**Films with (11-20) faces: calculated mean nearest-neighbour distance and electron affinity**

For 11 films with (11-20) faces, the table gives the mean nearest-neighbour distance and electron affinity as we calculate them with PBEsol, using VASP 6.6.1.

```
crystal           crystal structure                    film  mean nearest-neighbour distance (Å)  electron affinity (eV)
AlGaPN(11-20)                     –   8 Å, N at the surface                                2.032                   4.795
GaInAsN(11-20)                  R3m                   5.4 Å                                2.152                   4.578
Al4InP5(11-20)                  R3m                   7.8 Å                                2.355                   4.366
InBSbP(11-20)                  P3m1                   3.9 Å                                2.111                   4.318
RbTiPBr2(11-20)               P-6m2                   8.4 Å                                2.632                   4.191
PdTeSe(11-20)                  P3m1                   3.9 Å                                2.521                   4.178
AlInCu2O4(11-20)              P-3m1                   4.6 Å                                1.852                   4.141
LiTaO3(11-20)                   R3c                   7.7 Å                                1.905                   3.971
GaInAsP(11-20)                    –  8 Å, As at the surface                                2.421                   3.817
NaNbSe2(11-20)             P6_3/mmc                   7.0 Å                                2.611                   3.467
HfSiC2(11-20)                   R3m                   9.8 Å                                1.927                   2.998
```

The electron affinity does not follow the mean nearest-neighbour distance in any clear way in this set. Averaged over the 3 crystals that contain aluminium, the electron affinity is 4.434 eV, against 3.940 eV for the remaining crystals. We find nearly the same mean nearest-neighbour distance for LiTaO3(11-20) and HfSiC2(11-20), 1.905 Å and 1.927 Å, while their values of electron affinity, 3.971 eV and 2.998 eV, differ clearly.